For 15 crystals that contain fluorine we calculated the minimum direct gaps with rSCAN in VASP 6.6.1, and the results are in the table below. We relaxed the structures with PBE first and then ran the calculations on them. Keep in mind that the mean atomic mass is worked out from the formula alone.

| crystal | mean atomic mass (u) | minimum direct gap (eV) |
|---|---|---|
| NaF (rock salt) | 21.0 | 6.90 |
| NaLiAs2F12 (R-3m) | 25.5 | 5.59 |
| Na2BrF (P4/mmm) | 36.2 | 5.19 |
| RbKCd2F6 (Fm-3m) | 46.3 | 3.79 |
| RbKMn2F6 (Fm-3m) | 34.8 | 3.72 |
| CsPbF3 (cubic perovskite) | 79.4 | 3.35 |
| NaLiBi2F12 (R-3m) | 42.2 | 3.09 |
| LuTaN2F2 (P-4m2) | 70.3 | 2.65 |
| YTaN2F2 (P-4m2) | 56.0 | 2.32 |
| Sr2NF (R-3m) | 52.1 | 1.90 |
| BaPdF4 (I4/mcm) | 53.3 | 1.66 |
| PtF4 (Fdd2) | 54.2 | 1.64 |
| SrPdF4 (I4/mcm) | 45.0 | 1.46 |
| PdPbF4 (I4/mcm) | 64.9 | 1.32 |
| BaMnSbF (P4/nmm) | 83.3 | 1.10 |

The largest minimum direct gap in the table belongs to NaF (6.90 eV), the smallest minimum direct gap to BaMnSbF (1.10 eV). There is a rough trend that the minimum direct gap is smaller where the mean atomic mass is higher.

CsPbF3 and SrPdF4 go the other way. Although the mean atomic mass of CsPbF3 (79.4 u) is higher than that of SrPdF4 (45.0 u), the minimum direct gap of CsPbF3 (3.35 eV) is larger than that of SrPdF4 (1.46 eV). Crystals that contain sodium (4 of them) have a mean minimum direct gap of 5.19 eV, compared with 2.26 eV for the others.